### Films with (110) faces that contain nitrogen and their mean nearest-neighbour distance and band gap

The table below lists the mean nearest-neighbour distance and band gap of 6 films with (110) faces that contain nitrogen, calculated with r2SCAN+D3(BJ) in the unnamed plane-wave code.

\begin{tabular}{lrrrr}
\hline
crystal & crystal structure & film & mean nearest-neighbour distance (Å) & band gap (eV) \\
\hline
ZnCN2(110) & I-42d & 9.3 Å & 1.3923 & 3.61 \\
AlGa2N3(110) & – & 10 Å, Al at the surface & 1.8723 & 2.23 \\
GaN(110) & – & 10 Å, Ga at the surface & 1.9008 & 1.97 \\
ScGa2N3(110) & – & 10 Å, Sc at the surface & 1.9503 & 1.46 \\
Ga2InN3(110) & – & 10 Å, In at the surface & 1.9569 & 0.44 \\
TiMoN(110) & I4\_1md & 5.9 Å & 1.9701 & 0.00 \\
\hline
\end{tabular}

At 3.61 eV, the band gap of ZnCN2(110) is the largest in the table, while TiMoN(110) has the smallest, 0.00 eV. Sorted by mean nearest-neighbour distance, the crystals stand in exactly the reverse order of a sorting by band gap, without exception. With almost equal mean nearest-neighbour distance, 1.9503 Å for ScGa2N3(110) and 1.9701 Å for TiMoN(110), the two differ clearly in band gap: 1.46 eV against 0.00 eV.